Computed values of electron mean free path at 300 K, c-axis phonon-limited resistivity at 300 K, electron–phonon coupling constant and lattice parameter a for crystals of space group P4mm that contain copper

Unnamed-code calculations with r2SCAN provided the electron mean free path at 300 K, c-axis phonon-limited resistivity at 300 K, electron–phonon coupling constant and lattice parameter a of the 6 crystals of space group P4mm that contain copper in the table.

| crystal | electron mean free path at 300 K (nm) | c-axis phonon-limited resistivity at 300 K (μΩ cm) | electron–phonon coupling λ | a (Å) |
|---|---|---|---|---|
| TaAlNiCu | 5.6 | 22.7 | 0.63 | 2.851 |
| TiAlCu2 | 6.1 | 18.8 | 0.43 | 2.914 |
| Al3NiCuIr | 22.7 | 14.8 | 0.18 | 2.948 |
| Al3NiCuRu | 10.6 | 15.6 | 0.33 | 2.974 |
| Al3NiCuPt | 13.2 | 16.6 | 0.49 | 2.980 |
| AlCu2Ag | 16.4 | 5.9 | 0.30 | 2.983 |

AlCu2Ag has the largest lattice parameter a in the table, 2.983 Å. The smallest value, 2.851 Å, belongs to TaAlNiCu. Where the lattice parameter a is larger, the c-axis phonon-limited resistivity at 300 K is mostly lower.

Although Al3NiCuPt has a larger lattice parameter a than Al3NiCuIr (2.980 Å and 2.948 Å), its c-axis phonon-limited resistivity at 300 K of 16.6 μΩ cm is higher than the 14.8 μΩ cm of Al3NiCuIr. The lattice parameter a of Al3NiCuPt (2.980 Å) is close to that of AlCu2Ag (2.983 Å). Their c-axis phonon-limited resistivity at 300 K, however, differs clearly, at 16.6 μΩ cm and 5.9 μΩ cm.